Calculations with MACE-MPA-0 in MACE 0.3.16 gave surface energy and mean nearest-neighbour distance for 7 films with (110) faces. The table collects the results.

| crystal | crystal structure | film | surface energy (J/m²) | mean nearest-neighbour distance (Å) |
|---|---|---|---|---|
| FeNiS4(110) | P2/m | 10.8 Å | 0.3 | 2.20 |
| HfSnS4(110) | Imma | 7.8 Å | 0.4 | 2.49 |
| HfTiO4(110) | I4_1md | 9.4 Å | 0.8 | 1.90 |
| Y2Si2O7(110) | C2/m | 10.7 Å | 1.0 | 1.75 |
| ScNbGa2(110) | P4/mmm | 10.2 Å | 1.3 | 2.82 |
| FeCo(110) | CsCl type | 9.9 Å | 2.4 | 2.43 |
| Cr(110) | bcc | 8.0 Å | 3.1 | 2.42 |

Of the crystals in the table, Cr(110) has the highest surface energy, at 3.1 J/m². The lowest surface energy belongs to FeNiS4(110), at 0.3 J/m². In this table the mean nearest-neighbour distance and the surface energy show no clear relation.